Crystals of space group I4/mmm that contain oxygen: lattice parameter a, maximum zone-centre phonon frequency without LO shift and density

The table below lists the lattice parameter a, maximum zone-centre phonon frequency without LO shift and density of 8 crystals of space group I4/mmm that contain oxygen, which we calculate with rigid-ion Morse in LAMMPS 22 Jul 2025.

| crystal | a (Å) | max. phonon at Γ, no LO shift (cm⁻¹) | density (g/cm³) |
|---|---|---|---|
| Sr2ZrO4 | 4.125 | 916.3 | 4.949 |
| Mg3Zr2O7 | 4.112 | 946.0 | 3.782 |
| Ca2SiO4 | 3.551 | 844.0 | 3.715 |
| Ca4ZnO5 | 3.334 | 698.4 | 3.935 |
| CaZn2O3 | 3.175 | 680.9 | 5.520 |
| Mg4MnO5 | 3.029 | 682.8 | 3.929 |
| Mg5Zn2O7 | 2.984 | 697.5 | 4.600 |
| Mg2ZnO3 | 2.982 | 653.5 | 4.785 |

Most crystals that have a higher maximum zone-centre phonon frequency without LO shift also show a larger lattice parameter a. Compare Mg5Zn2O7 with CaZn2O3: Mg5Zn2O7 has the higher maximum zone-centre phonon frequency without LO shift, 697.5 cm⁻¹ against 680.9 cm⁻¹, while its lattice parameter a of 2.984 Å is smaller than the 3.175 Å of CaZn2O3. The 4 crystals that contain zinc have a mean maximum zone-centre phonon frequency without LO shift of 682.6 cm⁻¹, the others one of 847.3 cm⁻¹. Mg3Zr2O7 shows the highest maximum zone-centre phonon frequency without LO shift in the table, at 946.0 cm⁻¹, while Mg2ZnO3 has the lowest, at 653.5 cm⁻¹.